# Results for crystals of two elements: densities of states near the Fermi level

We calculated densities of states near the Fermi level for 18 crystals of two elements. The runs used optB86b-vdW in VASP. Results are in the table. Geometry relaxation was done with a different method, PBE+D3(BJ), before these calculations. The calculations do not give the mean atomic mass. The formula fixes it.

| crystal | DOS within 0.2 eV of the Fermi level (states/eV per atom) | mean atomic mass (u) |
|---|---|---|
| GaTe (P6_3/mmc) | 0.02 | 98.7 |
| SnO (P4/nmm) | 0.03 | 67.4 |
| ZrSe3 (P2_1/m) | 0.10 | 82.0 |
| TiSe2 (CdI2 type) | 0.32 | 68.6 |
| PdS2 (CdI2 type) | 0.33 | 56.8 |
| PtTe (R-3m) | 0.48 | 161.3 |
| PtTe (rock salt) | 0.53 | 161.3 |
| MoN (WC type) | 0.54 | 55.0 |
| PtTe (NiAs type) | 0.56 | 161.3 |
| NiO2 (Cmcm) | 0.59 | 30.2 |
| RhSe2 (CdI2 type) | 0.60 | 87.0 |
| AgO2 (Cmcm) | 0.69 | 46.6 |
| VTe2 (CdI2 type) | 0.72 | 102.0 |
| RhSe2 (P6_3/mmc) | 0.74 | 87.0 |
| TaS2 (P6_3/mmc) | 0.75 | 81.7 |
| AuO2 (Cmcm) | 0.77 | 76.3 |
| CuO2 (Cmcm) | 0.79 | 31.8 |
| NiSe (P4/nmm) | 1.05 | 68.8 |

The density of states near the Fermi level of NiSe is the highest in the set (1.05 states/eV per atom). The density of states near the Fermi level of GaTe is the lowest (0.02 states/eV per atom). There is no clear trend between the mean atomic mass and the density of states near the Fermi level here. CuO2 0.79 states/eV per atom, AgO2 0.69 states/eV per atom, AuO2 0.77 states/eV per atom: one element steps down its group, but the density of states near the Fermi level is not monotonic.